## Computed values for point defects in crystals that contain chlorine: gap between filled and empty levels and maximum atomic spin moment

This table collects the calculated gap between filled and empty levels and maximum atomic spin moment of 8 point defects in crystals that contain chlorine. All values come from PBE+D3(BJ) calculations carried out in Quantum ESPRESSO 7.5.

```
crystal	crystal structure	defect	gap between filled and empty levels (eV)	max. spin moment of an atom (μB)
AlClO	Pmmn	P-doped, cell of 24 atoms	0.25	0.28
Pb2I3Cl	P3m1	H interstitial, cell of 37 atoms	0.19	0.15
AlCl3	C2/m	Cl vacancy (site 2 of 2), +2.4% biaxial strain in the (001) plane, cell of 31 atoms	0.99	0.09
MgCl2	R-3m	Cl vacancy, cell of 35 atoms	1.01	0.04
Cu3BiSe2ClO8	Pmmn	Cu-on-Se antisite, cell of 30 atoms	0.00	0.58
BiSCl	Pnma	S-on-Cl antisite, cell of 24 atoms	0.20	0.53
Ca2H2BrCl	P4mm	Se-doped, cell of 24 atoms	0.00	0.43
CdCl2	R-3m	25% Sb	0.50	0.34
```

Crystals with a larger maximum atomic spin moment tend to have a smaller gap between filled and empty levels. Compare CdCl2 with 25% Sb with the H interstitial in Pb2I3Cl: the maximum atomic spin moment is 0.34 μB for CdCl2 with 25% Sb and 0.15 μB for the H interstitial in Pb2I3Cl, so larger for CdCl2 with 25% Sb, whereas the gap between filled and empty levels of CdCl2 with 25% Sb, 0.50 eV, is larger than that of the H interstitial in Pb2I3Cl, 0.19 eV.